The table collects r2SCAN results from VASP for the minimum direct gaps of 12 crystals that contain oxygen. The calculations start from structures relaxed with LDA. The calculations do not produce the mean atomic mass, which follows from the chemical formula.

| crystal | structure | minimum direct gap (eV) | mean atomic mass (u) |
|---|---|---|---|
| ZrTiPb2S2O4 | I4mm | 2.0 | 68.2 |
| ZrO2 | Pbca | 4.1 | 41.1 |
| SnO2 | I4_1/amd | 2.8 | 50.2 |
| ZrSnPb2O6 | Pmm2 | 3.1 | 72.0 |
| ZrTi3O8 | C2/m | 2.4 | 30.2 |
| BaTiV2O8 | I-4m2 | 1.8 | 34.6 |
| HfO2 | rutile | 4.6 | 70.2 |
| HfGeO4 | I-4m2 | 4.3 | 52.5 |
| ZrO2 | P4_2/nmc | 4.7 | 41.1 |
| ZrTiPb2O6 | Pmm2 | 2.7 | 64.9 |
| WSeO6 | P4mm | 1.1 | 44.9 |
| BaSrZr2O6 | Amm2 | 4.1 | 50.3 |

No consistent trend links the mean atomic mass to the minimum direct gap among the crystals listed. Crystals that contain titanium, 4 in number, reach a mean minimum direct gap of 2.2 eV, while the others reach 3.6 eV. The largest minimum direct gap belongs to ZrO2 (P4_2/nmc), with 4.7 eV. At the other end, the minimum direct gap of WSeO6 is smallest, with 1.1 eV.